Listed here are 7 films with (11-20) faces that contain nitrogen together with their band gap and electron affinity. The values come from revPBE calculations run in SIESTA 5.4.2. These calculations start from structures that had already been relaxed with PBEsol.

```
crystal,crystal structure,film,band gap (eV),electron affinity (eV)
GaAl3N4(11-20),P3m1,7.8 Å,2.56,2.912
GaAlN2(11-20),P3m1,6.3 Å,2.41,3.247
ScAlN2(11-20),P3m1,8.3 Å,2.32,1.590
In2AsN(11-20),P3m1,3.9 Å,1.62,3.249
Hf2SN2(11-20),P6_3/mmc,3.6 Å,1.16,4.009
B2PN(11-20),P3m1,8.6 Å,0.85,3.677
ScAlInN3(11-20),P3m1,9.4 Å,0.45,3.413
```

- The electron affinity is largest for Hf2SN2(11-20) and smallest for ScAlN2(11-20), with values of 4.009 eV and 1.590 eV.
- As a rule, the electron affinity is smaller where the band gap is larger, though the trend is not strict.
- Compare Hf2SN2(11-20) with ScAlInN3(11-20): the band gap is 1.16 eV for Hf2SN2(11-20) and 0.45 eV for ScAlInN3(11-20), so Hf2SN2(11-20) has the larger band gap. Its electron affinity, however, is larger, 4.009 eV against 3.413 eV.
- Of the crystals listed, 4 contain aluminium. Their mean electron affinity is 2.790 eV, compared with 3.645 eV for the others.